### Calculated band gaps for crystals of three elements

For 14 crystals of three elements we calculated the band gaps with G0W0@PBEsol in VASP, and the table collects the results. One thing to keep in mind is that the structures were relaxed with r2SCAN+D3(BJ) before these calculations were done. The mean atomic mass is not a calculated result. It follows directly from the formula.

| crystal | structure | mean atomic mass (u) | band gap (eV) |
|---|---|---|---|
| Be2Br3Cl | Cm | 48.9 | 7.84 |
| Be2IBr3 | Cm | 64.1 | 7.00 |
| H2SeO3 | P1 | 21.5 | 6.76 |
| H3C4O | P2_1/c | 8.4 | 5.01 |
| AlB3N4 | P-6m2 | 14.4 | 4.33 |
| H3SeC4 | P2_1/c | 16.3 | 3.93 |
| GaSeBr7 | Pc | 78.7 | 3.70 |
| TeH3C4 | P2_1/c | 22.3 | 3.34 |
| BiSBr | Pnma | 107.0 | 2.68 |
| HfPtS4 | P2/m | 83.6 | 1.51 |
| BiSbS3 | C2/m | 85.4 | 1.43 |
| TiPtS4 | P2/m | 61.9 | 1.28 |
| Ga2TeSe | P6_3mc | 86.5 | 1.05 |
| Ga2TeSe | R3m | 86.5 | 1.01 |

The band gap is largest for Be2Br3Cl (7.84 eV) and smallest for Ga2TeSe (R3m) (1.01 eV). In general, a higher mean atomic mass comes with a smaller band gap in this table, with some exceptions. Be2Br3Cl and AlB3N4 go against the trend. Be2Br3Cl has the higher mean atomic mass of the two (48.9 u versus 14.4 u), but its band gap of 7.84 eV is larger than the 4.33 eV we get for AlB3N4. Comparing Be2IBr3 with H3SeC4 likewise goes against the trend. With 64.1 u, Be2IBr3 has a higher mean atomic mass than H3SeC4 at 16.3 u, but Be2IBr3 ends up with a band gap of 7.00 eV, which is larger than the 3.93 eV we get for H3SeC4. A quick split helps here: the 4 crystals that contain sulfur come to 1.73 eV in mean band gap, the others to 4.40 eV.